Using VASP 6.6.1 with r2SCAN, we obtained the maximum atomic spin moments of 9 crystals of space group Fd-3m, listed below. The geometries used here come from earlier relaxations with PBE. The mean atomic mass is not a calculated result but follows directly from the formula.

```
crystal  mean atomic mass (u)  max. spin moment of an atom (μB)
Mn3S4                    41.9                              4.27
MnO2                     29.0                              2.96
Co3O4                    34.4                              2.61
Fe3N4                    31.9                              2.45
V3O4                     31.0                              2.15
FeO2                     29.3                              1.87
CdNiO2                   50.8                              1.65
Co3Te4                   98.2                              1.40
CuO2                     31.8                              0.35
```

In this table, the maximum atomic spin moment and the mean atomic mass show no clear relation. At the two ends of the maximum atomic spin moment range sit Mn3S4, with 4.27 μB, and CuO2, with 0.35 μB.